**Crystals of three elements: shear modulus and bulk modulus**

The following 16 crystals of three elements are listed with their shear modulus and bulk modulus, as calculated in UPET with PET-OMat-S.

```
crystal,shear modulus (GPa),bulk modulus (GPa)
CuPb2S3 (P-6),3.3,34
Ga2HgS4 (I-4),21.7,37
LaPd2As2 (P4/mmm),26.3,91
CrCdF4 (I4/mcm),31.7,84
Mn4Sb3As (P-6m2),38.0,59
TiNbS4 (P2_1/c),48.0,68
AlOs2W (Heusler),62.3,276
Ta3V3Sb2 (Pmm2),69.8,161
ZnCo6P4 (P-6m2),82.8,201
Si8Ge3C5 (Cm),85.2,128
YIn2N3 (C2/c),88.6,160
Co3IrSi4 (R3),96.3,220
Sc5InN6 (C2/m),130.1,187
TiNb2C3 (Immm),167.8,278
Ta3NbC4 (C2/m),174.8,309
TaNbB2 (Cc),200.3,269
```

Bulk modulus and shear modulus tend to rise together: where bulk modulus is higher, shear modulus is mostly higher. One exception: AlOs2W, with bulk modulus 276 GPa, has a shear modulus of 62.3 GPa, while YIn2N3, with bulk modulus 160 GPa, has 88.6 GPa. So AlOs2W has the higher bulk modulus but its shear modulus is lower. Likewise, LaPd2As2 has a higher bulk modulus than Mn4Sb3As (91 GPa against 59 GPa) and still a lower shear modulus (26.3 GPa against 38.0 GPa). Mean bulk modulus: 46 GPa for the 3 crystals that contain sulfur, 186 GPa for the rest.